**The Debye temperature and minimum optical phonon frequency of crystals of space group Imm2**

The following table contains the Debye temperature and minimum optical phonon frequency of 11 crystals of space group Imm2. None of the values are measured. They were obtained from calculations with PET-OMat-S in UPET 0.3.1. The mean atomic mass needs no calculation, since it is determined by the formula of each crystal.

```
crystal	elastic Debye temperature (K)	min. optical phonon at Γ (cm⁻¹)	mean atomic mass (u)
Ga2InSbAs2	252.8	49.59	87.64
Al2Se2S	258.0	70.81	48.79
LaYAl2Si2	399.4	96.65	56.32
Ti3Al8Mo	523.1	101.87	37.95
Hf2MoCN2	501.2	111.87	82.16
Ti3MoCN	496.0	144.00	44.26
VNiPd	389.7	149.63	72.02
TaNbMo2P4	530.4	155.87	73.71
AlWN2	568.8	196.90	59.71
TiNb3N4	781.3	205.98	47.83
NbVN2	846.1	301.40	42.97
```

The Debye temperature ranges from 252.8 K for Ga2InSbAs2 to 846.1 K for NbVN2. As a rule, though not without exceptions, the crystals whose Debye temperature is higher are also those whose minimum optical phonon frequency is higher. Not every pair follows this rule. With 523.1 K against 389.7 K, Ti3Al8Mo has a higher Debye temperature than VNiPd, but its minimum optical phonon frequency is lower: 101.87 cm⁻¹ compared with 149.63 cm⁻¹. Grouping the table shows a difference in Debye temperature: a mean of 719.3 K for the 3 crystals that contain niobium, and 423.6 K for the rest.